For 14 crystals of space group R3m we calculated the minimum optical phonon frequency, elastic constant C13, maximum zone-centre phonon frequency without LO shift and elastic constant C33 with PET-OMat-S, using UPET, and the results are collected in the following table.

```
crystal       min. optical phonon at Γ (cm⁻¹)  C13 (GPa)  max. phonon at Γ, no LO shift (cm⁻¹)  C33 (GPa)
LiInTe2                                  20.9      10.79                                 339.0         25
ZnAlSbTe                                 46.8      23.29                                 306.2         93
SrZnTeSe                                 16.8      25.53                                 153.1         67
Al4CoAs4Se                               44.0      31.14                                 363.2        102
Zn3Cd2TeS4                               27.0      34.89                                 317.4        109
Al4InAs2P3                               47.2      35.90                                 449.7        142
AlInP2                                   72.8      37.85                                 408.6        136
Mg2Zn2CdS5                               39.3      37.86                                 375.4        105
CdCuSe2                                  41.1      43.25                                 187.1         81
AlIn4P2N3                                39.9      58.60                                 689.9        188
AlGaIn3N5                                57.9      73.21                                 735.7        295
Zr3N2                                    96.1      92.24                                 477.7        317
Ni2PdRu2Si10                             41.4     133.04                                 350.8        176
Zr2W2C3                                  60.3     166.20                                 649.0        420
```

Of the crystals in the table, AlGaIn3N5 has the highest maximum zone-centre phonon frequency without LO shift, at 735.7 cm⁻¹, and SrZnTeSe has the lowest maximum zone-centre phonon frequency without LO shift, at 153.1 cm⁻¹. On the whole, the maximum zone-centre phonon frequency without LO shift goes up with the elastic constant C33: where the elastic constant C33 is higher, the maximum zone-centre phonon frequency without LO shift tends to be higher too.

ZnAlSbTe and LiInTe2 go against this. Although ZnAlSbTe has the higher elastic constant C33 of the two, 93 GPa against 25 GPa, its maximum zone-centre phonon frequency without LO shift is lower, 306.2 cm⁻¹ against 339.0 cm⁻¹. The mean maximum zone-centre phonon frequency without LO shift is 634.4 cm⁻¹ for the 3 crystals that contain nitrogen and 354.5 cm⁻¹ for those that do not.